### Films that contain iodine: mean nearest-neighbour distance, surface energy and band gap

This table covers 6 films that contain iodine. For each crystal it gives mean nearest-neighbour distance, surface energy and band gap. The values come from PBE calculations run in VASP.

```json
[
  {"crystal": "Cs2SnI6(111)", "crystal structure": "Fm-3m", "film": "13.9 Å", "mean nearest-neighbour distance (Å)": 3.1785, "surface energy (J/m²)": 0.04, "band gap (eV)": 0.5},
  {"crystal": "KI(110)", "crystal structure": "CsCl type", "film": "15.4 Å", "mean nearest-neighbour distance (Å)": 3.7133, "surface energy (J/m²)": 0.12, "band gap (eV)": 3.0},
  {"crystal": "NaAlAsI(110)", "crystal structure": "Fmmm", "film": "8.8 Å", "mean nearest-neighbour distance (Å)": 2.6647, "surface energy (J/m²)": 0.23, "band gap (eV)": 0.7},
  {"crystal": "ScCu2IN2(100)", "crystal structure": "I-4m2", "film": "4.0 Å", "mean nearest-neighbour distance (Å)": 2.0631, "surface energy (J/m²)": 0.28, "band gap (eV)": 0.0},
  {"crystal": "Zn2As3I(001)", "crystal structure": "C2/c", "film": "15.4 Å", "mean nearest-neighbour distance (Å)": 2.5189, "surface energy (J/m²)": 0.65, "band gap (eV)": 0.0},
  {"crystal": "LiNiIO6(11-20)", "crystal structure": "P312", "film": "5.0 Å", "mean nearest-neighbour distance (Å)": 1.8321, "surface energy (J/m²)": 1.19, "band gap (eV)": 0.0}
]
```

Sorting by band gap gives a rough picture of the mean nearest-neighbour distance. Crystals with a larger band gap mostly also have a larger mean nearest-neighbour distance. The tendency does not hold for every pair. For NaAlAsI(110), the band gap is larger than for Cs2SnI6(111) (0.7 eV and 0.5 eV), but the mean nearest-neighbour distance is smaller (2.6647 Å and 3.1785 Å).